The table below lists the longitudinal speed of sound, heat capacity at 300 K and entropy at 298 K of 15 crystals that contain sulfur, all calculated with PBEsol in VASP.

```
crystal,longitudinal speed of sound (km/s),isobaric heat capacity at 300 K (J/(K·mol of atoms)),entropy at 298 K (J/(K·mol of atoms))
ZnBeS2 (R3m),6.51,20.7,22
Sc4SN3 (Pm-3m),9.15,20.9,19
Zn2SO (P-4m2),5.54,21.7,27
MgS (zinc blende),6.32,22.0,26
Hf4Si3GeS4 (I-42m),5.75,22.5,26
CdS (zinc blende),4.20,23.2,36
CdS (P6_3mc),4.20,23.2,36
Y4P3S (Pm-3m),6.28,23.2,28
NaScS2 (R-3m),6.13,23.3,27
PdAsS (P2_13),5.14,23.5,30
Sr3CaS4 (Pm-3m),5.44,24.0,33
Na7LiS4 (P-43m),5.36,24.1,31
La2SeS (P4/mmm),4.67,24.5,37
La4TeS3 (Pm-3m),4.63,24.6,37
SrPb3S4 (Pm-3m),3.87,25.0,42
```

The longitudinal speed of sound ranges from 3.87 km/s for SrPb3S4 up to 9.15 km/s for Sc4SN3. The longitudinal speed of sound and the entropy at 298 K tend to move in opposite directions in this table, although not without exception. Compared with Hf4Si3GeS4, Y4P3S has the higher longitudinal speed of sound (6.28 km/s against 5.75 km/s), yet its entropy at 298 K of 28 J/(K·mol of atoms) is higher than the 26 J/(K·mol of atoms) of Hf4Si3GeS4.